Here are 11 point defects in crystals that contain niobium. For each one we give the distance to the site's neighbours and change in volume per atom, calculated with PBEsol in the unnamed code.

```
crystal,crystal structure,defect,mean distance to neighbours (Å),change in volume (%)
Ti3NbCN3,R3m,"Bi-doped, cell of 32 atoms",2.2974,4.5
Nb5Ge3B,P6_3/mcm,8.33% Sb,2.9406,1.2
Ti2NbSi2,P4/mbm,"Sc-doped, cell of 30 atoms",2.6532,1.1
NbAl3,I4/mmm,"Cd-doped, cell of 36 atoms",2.8482,0.9
TaNbP2,Pc,"Ge-doped, cell of 32 atoms",2.5763,0.6
ZrTi2NbSi8,Cm,"As-doped, cell of 48 atoms",2.5557,0.5
TaNb3Co8,R3m,12.5% Fe,2.3490,0.3
Nb2AlN3,C2/m,"O-doped, cell of 36 atoms",2.1874,0.0
Nb3Au2,I4/mmm,"Ti-doped, cell of 25 atoms",3.0053,-0.3
TiNbSi4,F222,"Mn-doped, cell of 36 atoms",2.8040,-1.1
Nb2O5,C2/c,12.5% V,1.9209,-1.7
```

The change in volume per atom and the distance to the site's neighbours do not follow each other in any clear way in this set. The largest change in volume per atom belongs to Bi-doped Ti3NbCN3 (4.5 %). The smallest change in volume per atom belongs to Nb2O5 with 12.5% V (-1.7 %).